We calculated the elastic constant C11, elastic constant C12 and volume per atom of 8 crystals that contain oxygen with N12. The runs were done in VASP. The table below collects the results.

| crystal | structure | C11 (GPa) | C12 (GPa) | volume per atom (Å³) |
|---|---|---|---|---|
| BeO | rock salt | 369 | 199 | 5.81 |
| Sb2SeO2 | I4/mmm | 172 | 89 | 16.36 |
| Rb2KNb3O9 | P3m1 | 202 | 67 | 13.24 |
| BaTiO3 | R3m | 249 | 70 | 12.76 |
| PbO | rock salt | 167 | 61 | 17.53 |
| Mg2ZnCdO4 | R-3m | 278 | 106 | 10.15 |
| K2O | rutile | 23 | 21 | 25.58 |
| BaSrTi2O6 | R3m | 270 | 83 | 12.26 |

The volume per atom reaches its maximum of 25.58 Å³ for K2O. Its minimum, 5.81 Å³, belongs to BeO. The order by elastic constant C11 is the exact reverse of the order by volume per atom, without exception.